Band gaps of crystals that contain sulfur

The rows hold 9 crystals that contain sulfur. Their band gaps are calculated values, obtained with HSE06+D3(BJ) in the unnamed plane-wave code. All crystal structures had been relaxed with r2SCAN+D3(BJ) before these calculations. Mean atomic masses follow from the formulas. They are not results of the calculations.

```
crystal      structure  band gap (eV)  mean atomic mass (u)
WMo3SeS7            Cm           1.38                    65
Bi8S9             R-3m           0.00                   115
NbMo3S8           Imm2           0.00                    53
Ga2S3             R-3m           1.00                    47
CS2               Pnma           3.75                    25
PdSeS             P3m1           0.00                    72
Nb2Sn3S10         C2/m           0.45                    58
Pd4SeS7           P3m1           0.00                    61
H2C9S2N2Cl2        P-1           1.86                    16
```

Crystals with a larger band gap tend to have a lower mean atomic mass. One exception is WMo3SeS7. Its band gap is larger than that of NbMo3S8, 1.38 eV against 0.00 eV. Yet its mean atomic mass is higher, 65 u against 53 u.